In the table, 16 crystals of space group P3m1 are listed together with their formation energy and density, obtained from PET-OMAD-S+D3(BJ) calculations performed in UPET.

| crystal | formation energy (eV/atom) | density (g/cm³) |
|---|---|---|
| GaIn5Sb6 | 0.01 | 5.877 |
| NaAsTeSe | -0.10 | 4.000 |
| AlIn2N3 | -0.46 | 6.111 |
| GaIn3As4 | -0.14 | 5.690 |
| Cd6TeSe3S2 | -0.49 | 5.652 |
| Ga2InSb3 | -0.02 | 5.827 |
| Zn2SeS | -0.72 | 4.984 |
| GaInAsP | -0.20 | 5.162 |
| Hg3Te2Se | -0.06 | 8.231 |
| ZnSiN2 | -0.69 | 4.918 |
| Al2GaAs3 | -0.33 | 4.349 |
| Al2Ga5InS8 | -0.75 | 3.870 |
| GaInAs2 | -0.16 | 5.625 |
| Al2BAs3 | -0.05 | 4.153 |
| Al3GaTe2SeS | -0.44 | 4.279 |
| Mo4TeSe3S4 | -0.82 | 6.772 |

The formation energies range from -0.82 eV/atom for Mo4TeSe3S4 to 0.01 eV/atom for GaIn5Sb6. No clear relation between density and formation energy is apparent in this table. A comparison of GaIn3As4 and Cd6TeSe3S2 shows that a similar density (5.690 g/cm³, 5.652 g/cm³) does not imply a similar formation energy (-0.14 eV/atom, -0.49 eV/atom).